## Crystals that contain cobalt: Poisson's ratio, elastic constant C33 and elastic constant C44

Below are Poisson's ratio, elastic constant C33 and elastic constant C44 for 11 crystals that contain cobalt. The values were computed with MACE-MPA-0, using MACE.

\begin{tabular}{lrrrr}
\hline
crystal & structure & Poisson's ratio & C33 (GPa) & C44 (GPa) \\
\hline
FeCoPd & P-3m1 & 0.324 & 292.9 & 58.1 \\
CoNi2RuSi8 & R-3m & 0.392 & 260.0 & 45.0 \\
TaCo2Ru & P4/mmm & 0.307 & 301.4 & 152.4 \\
FeCoPt2 & I-4m2 & 0.326 & 325.4 & 123.3 \\
Fe2CoNi & I4/mmm & 0.338 & 186.8 & 109.6 \\
Co3Ni2Ru & P3m1 & 0.292 & 372.8 & 80.0 \\
CdCo7O8 & P3m1 & 0.377 & 215.6 & 33.2 \\
Mn2FeCo2 & I4/mmm & 0.255 & 246.0 & 128.0 \\
CoCl2 & I-42d & 0.238 & 16.3 & 5.3 \\
Ti3Co3SiGe2 & P-62m & 0.327 & 237.0 & 109.3 \\
Al7Co2Ni2Cu4 & P3m1 & 0.322 & 248.2 & 55.7 \\
\hline
\end{tabular}

Sorting by elastic constant C44 gives no clear pattern in Poisson's ratio. The highest Poisson's ratio belongs to CoNi2RuSi8, at 0.392. The lowest belongs to CoCl2, at 0.238.